# Table of lattice parameter a and density for crystals with the cubic Laves structure

This table covers 8 crystals with the cubic Laves structure. Listed are lattice parameter a and density, calculated at the PBE level with VASP.

| crystal | a (Å) | density (g/cm³) |
|---|---|---|
| NaCa2 | 10.35 | 1.2 |
| AgBi2 | 9.18 | 9.0 |
| LiSn2 | 8.79 | 4.8 |
| RbV2 | 8.70 | 3.8 |
| Si2I | 8.01 | 4.7 |
| SiGe2 | 7.74 | 5.0 |
| Co2Bi | 7.29 | 11.2 |
| PtF2 | 6.47 | 11.4 |

The table shows a tendency for lattice parameter a to be smaller where density is higher. The tendency does not hold for AgBi2 and Si2I. With density values of 9.0 g/cm³ and 4.7 g/cm³, the lattice parameter a of AgBi2 is larger: 9.18 Å against 8.01 Å. Lattice parameter a is largest for NaCa2 (10.35 Å) and smallest for PtF2 (6.47 Å).